We calculated the change in volume per atom and distance to the site's neighbours of 11 point defects in crystals that contain silicon with LDA in CP2K 2026.2 and give the results in the table.

```
crystal	crystal structure	defect	change in volume (%)	mean distance to neighbours (Å)
Si3C	P-4m2	16.7% P, +1.2% biaxial strain in the (001) plane	-2.66	2.248
SiGe5	P-3m1	3.33% In	1.21	2.544
Si3Ge3Sn2	P3m1	8.33% Al, −1.5% biaxial strain in the (0001) plane	0.51	2.475
Si7Ge	Pmm2	As-doped, cell of 32 atoms	-0.29	2.406
Si2Ge3Sn5	R3m	Sb-doped, cell of 30 atoms	0.51	2.768
Si7GeSn2	Cm	14.3% B	-8.28	2.142
Si2GeC	P-4m2	25% Al	1.67	2.036
SiGe2	I-4m2	Bi-doped, cell of 30 atoms	2.43	2.668
SiGe2Sn	P-4m2	25% B	-4.95	2.152
Si8GeC7	Pm	14.3% B	2.50	1.986
Si	R-3	Ge-doped, cell of 32 atoms	0.41	2.404
```

In this table the distance to the site's neighbours and the change in volume per atom show no clear relation. The 3 crystals that contain carbon have a mean distance to the site's neighbours of 2.090 Å, the others one of 2.445 Å. Of the crystals in the table, Sb-doped Si2Ge3Sn5 has the largest distance to the site's neighbours, 2.768 Å, and Si8GeC7 with 14.3% B the smallest, 1.986 Å.